# Change in volume per atom and distance to the site's neighbours across a set of manganese-doped crystals

Using PET-OMat-S in UPET, change in volume per atom and distance to the site's neighbours were calculated for 12 manganese-doped crystals, and the table gives the results.

| crystal | crystal structure | defect | change in volume (%) | mean distance to neighbours (Å) |
|---|---|---|---|---|
| Ga2InN3 | P3m1 | Mn-doped, cell of 36 atoms | 0.2 | 2.0154 |
| Ti3V2Si3 | P6_3/mcm | Mn-doped, cell of 32 atoms | -1.0 | 2.4999 |
| ZnGa2O4 | spinel | Mn-doped, cell of 28 atoms | 1.2 | 2.0571 |
| In2Si2O7 | C2/m | Mn-doped, cell of 33 atoms | -1.7 | 2.0913 |
| MoN | P6_3mc | Mn-doped, cell of 32 atoms | -0.9 | 2.1431 |
| Si | diamond | Mn-doped, cell of 54 atoms | 0.3 | 2.3836 |
| Al6Cu2Ru | P-3m1 | Mn-doped, cell of 36 atoms | 0.5 | 2.5262 |
| ZnCo2S4 | spinel | Mn-doped, cell of 28 atoms | 1.0 | 2.3240 |
| Sc4InN5 | I4/m | Mn-doped, cell of 30 atoms | -1.8 | 2.1678 |
| Li4TiNb3 | R-3m | Mn-doped, −1% biaxial strain in the (111) plane, cell of 32 atoms | 0.1 | 2.6296 |
| TiAlRu2 | Heusler | Mn-doped, cell of 32 atoms | -0.8 | 2.5786 |
| MgFeB4 | P6/mmm | Mn-doped, cell of 24 atoms | -2.9 | 2.3984 |

Comparing the distance to the site's neighbours with the change in volume per atom row by row gives no clear pattern. The distance to the site's neighbours hardly separates Mn-doped Si (2.3836 Å) from Mn-doped MgFeB4 (2.3984 Å). Their change in volume per atom, however, does: 0.3 % for Mn-doped Si and -2.9 % for Mn-doped MgFeB4. On average, the distance to the site's neighbours is 2.5694 Å for the 3 crystals that contain titanium and 2.2341 Å for the others. At the top of the range, Mn-doped Li4TiNb3 reaches a distance to the site's neighbours of 2.6296 Å. At the bottom stands Mn-doped Ga2InN3 with 2.0154 Å.